Computed change in volume per atom and density of states near the Fermi level for point defects in crystals that contain hafnium

Below are 13 point defects in crystals that contain hafnium. For each one the table gives the change in volume per atom and density of states near the Fermi level, as calculated with r2SCAN in the unnamed code.

```
crystal,crystal structure,defect,change in volume (%),DOS within 0.4 eV of the Fermi level (states/eV per atom)
ZrHf3Nb4N8,P-6m2,"B-doped, cell of 32 atoms",0.981,0.36
Y4HfN5,I4/m,"P-doped, cell of 30 atoms",3.634,0.14
Zr4HfC2N3,Cm,"B-doped, cell of 30 atoms",0.764,0.24
ZrHfSn,P-62m,"Nb-doped, cell of 27 atoms",-0.635,0.50
HfTa2Nb2C5,R3m,"N-doped, cell of 30 atoms",-0.125,0.29
HfTiN2,P-6m2,"Sn-doped, cell of 36 atoms",1.729,0.32
HfTi4N5,R-3m,"O-doped, cell of 40 atoms",0.174,0.39
Hf2Ti5NbSi8,Pmm2,"Y-doped, cell of 32 atoms",1.810,0.53
Hf3Nb2C5,R-3m,"B-doped, cell of 30 atoms",0.617,0.26
Hf2WMoO10,Cm,5% N,1.386,0.11
HfSi,Pnma,12.5% Nb,-1.296,0.29
ZrHfTiN3,P3m1,25% Sc,-0.598,0.33
ZrHf2TiN4,C2/m,"S-doped, cell of 32 atoms",3.139,0.37
```

There is no obvious link between density of states near the Fermi level and change in volume per atom among these crystals. A mean density of states near the Fermi level of 0.39 states/eV per atom applies to the 5 crystals that contain titanium, against 0.27 states/eV per atom for all other entries. The highest density of states near the Fermi level in the table belongs to Y-doped Hf2Ti5NbSi8 (0.53 states/eV per atom). The lowest density of states near the Fermi level belongs to Hf2WMoO10 with 5% N (0.11 states/eV per atom).